# Table of computed maximum zone-centre phonon frequency without LO shift and mean nearest-neighbour distance for crystals of space group Pm

The following table presents the maximum zone-centre phonon frequency without LO shift and mean nearest-neighbour distance of 13 crystals of space group Pm, as calculated with SevenNet-0 using SevenNet 0.13.0. The mean atomic mass requires no calculation of the crystal, since it is fixed by the chemical formula.

```
crystal      max. phonon at Γ, no LO shift (cm⁻¹)  mean nearest-neighbour distance (Å)  mean atomic mass (u)
TaNbV2O10                                  908.57                               1.8066                    38
Hf2GeN4                                    823.26                               1.9591                    69
CaZn2CdO4                                  513.50                               2.0596                    43
HfCo2NiSi4                                 427.48                               2.3652                    58
Mg3Ni4Si3                                  398.65                               2.3877                    39
Zr2TiWSi4                                  381.72                               2.5738                    66
Co2Ni2Si3Ge                                373.57                               2.3145                    49
PdPt3Si2Ge2                                344.96                               2.4460                   112
TiNbSiGe                                   341.02                               2.5487                    60
NiPdSiGe                                   340.95                               2.3969                    66
Al4CoNiPt2                                 339.04                               2.4845                    77
Pd2Pt2Si3Ge                                320.11                               2.4650                    95
InAg7AuSn                                  160.33                               2.9065                   119
```

Of all the entries, InAg7AuSn shows the largest mean nearest-neighbour distance (2.9065 Å), while TaNbV2O10 shows the smallest mean nearest-neighbour distance (1.8066 Å). The mean nearest-neighbour distance and the maximum zone-centre phonon frequency without LO shift vary largely in opposite directions: a larger mean nearest-neighbour distance usually coincides with a lower maximum zone-centre phonon frequency without LO shift. Zr2TiWSi4 and NiPdSiGe do not follow the tendency. The mean nearest-neighbour distance is 2.5738 Å for Zr2TiWSi4 and 2.3969 Å for NiPdSiGe, so larger for Zr2TiWSi4, while the maximum zone-centre phonon frequency without LO shift of Zr2TiWSi4 (381.72 cm⁻¹) is higher than that of NiPdSiGe (340.95 cm⁻¹).